In this section I turn to 9 crystals of three elements. Their band gap, volume per atom and elastic constant C33, as listed below, come from calculations with PBE that I carried out in VASP.

| crystal | structure | band gap (eV) | volume per atom (Å³) | C33 (GPa) |
|---|---|---|---|---|
| CsLiI2 | P-3m1 | 3.5 | 41.18 | 32.8 |
| NaHgSb | P6_3/mmc | 0.0 | 30.43 | 15.9 |
| MgSnS2 | P4/mmm | 0.0 | 21.78 | 131.1 |
| LiSc2Ga2 | P4/mbm | 0.0 | 19.46 | 99.0 |
| Sr2CaO3 | P-3m1 | 3.3 | 16.45 | 171.8 |
| YInN2 | P4/nmm | 0.7 | 13.96 | 280.6 |
| ZrTiC2 | P4/mmm | 0.0 | 11.74 | 478.4 |
| HfVN2 | P4/mmm | 0.0 | 10.54 | 547.6 |
| NbAlO4 | I4_1/a | 2.9 | 9.87 | 241.4 |

- Of the crystals in the table, HfVN2 has the highest elastic constant C33, 547.6 GPa, and NaHgSb the lowest, 15.9 GPa.
- By and large, volume per atom and elastic constant C33 run against each other in this table.
- A counterexample: ZrTiC2 (volume per atom 11.74 Å³, elastic constant C33 478.4 GPa) and NbAlO4 (volume per atom 9.87 Å³, elastic constant C33 241.4 GPa). The volume per atom of ZrTiC2 is larger, yet its elastic constant C33 is higher.

I note that PBE tends to give band gaps below the measured values.